### Calculated values of minimum direct gap and electron affinity for films with (11-20) faces

All values in the table below are results of calculations with HSE06 in VASP. They give the minimum direct gap and electron affinity of 9 films with (11-20) faces. All calculations use structures relaxed beforehand with r2SCAN.

\begin{tabular}{lrrrr}
\hline
crystal & crystal structure & film & minimum direct gap (eV) & electron affinity (eV) \\
\hline
MgO(11-20) & wurtzite & 8.3 Å & 4.6 & 2.1 \\
Zn2BeSe2S(11-20) & P3m1 & 3.8 Å & 4.2 & 2.6 \\
Al5As3P2(11-20) & R3m & 4.0 Å & 2.9 & 3.5 \\
CdHgTeS(11-20) & P3m1 & 4.4 Å & 2.7 & 3.5 \\
PbTe(11-20) & NiAs type & 9.0 Å & 1.6 & 3.7 \\
GaAlAs2(11-20) & R3m & 10.0 Å & 1.9 & 4.2 \\
NaSbO3(11-20) & R-3 & 10.7 Å & 3.8 & 4.4 \\
ZnGeN2(11-20) & R3m & 6.4 Å & 1.8 & 4.5 \\
B3AsP2(11-20) & P3m1 & 9.8 Å & 1.7 & 4.7 \\
\hline
\end{tabular}

A larger electron affinity goes, as a rule, with a smaller minimum direct gap. A counterexample is provided by NaSbO3(11-20) and CdHgTeS(11-20). The electron affinity is 4.4 eV for NaSbO3(11-20) and 3.5 eV for CdHgTeS(11-20), so that of NaSbO3(11-20) is larger. The minimum direct gap is 3.8 eV for NaSbO3(11-20) and 2.7 eV for CdHgTeS(11-20), so that of NaSbO3(11-20) is larger. Of all crystals listed, MgO(11-20) has the largest minimum direct gap (4.6 eV) and PbTe(11-20) the smallest (1.6 eV).